# Lattice parameter a and minimum direct gap calculated for crystals of space group Pbam that contain oxygen

The table contains 8 crystals of space group Pbam that contain oxygen together with their lattice parameter a and minimum direct gap, which were calculated with PBEsol in Quantum ESPRESSO.

```
crystal    a (Å)  minimum direct gap (eV)
Mg2SiO4   5.0106                     4.57
Ta2O5     5.6639                     3.00
Ca2SnO4   5.7268                     2.85
PbZrO3    5.8758                     2.69
Nb2O5     5.6392                     2.54
K5AuI2O2  7.1256                     2.08
Sr2PbO4   6.1385                     1.70
Ba2PbO4   6.5020                     1.62
```

I found that a larger lattice parameter a usually went together with a smaller minimum direct gap. Ca2SnO4 and Nb2O5 went against this. With 5.7268 Å, Ca2SnO4 had a larger lattice parameter a than Nb2O5, which had 5.6392 Å. Even so, the minimum direct gap of Ca2SnO4, 2.85 eV, was larger than that of Nb2O5, 2.54 eV. The largest lattice parameter a in the table was found for K5AuI2O2, at 7.1256 Å, while the smallest lattice parameter a was that of Mg2SiO4, at 5.0106 Å.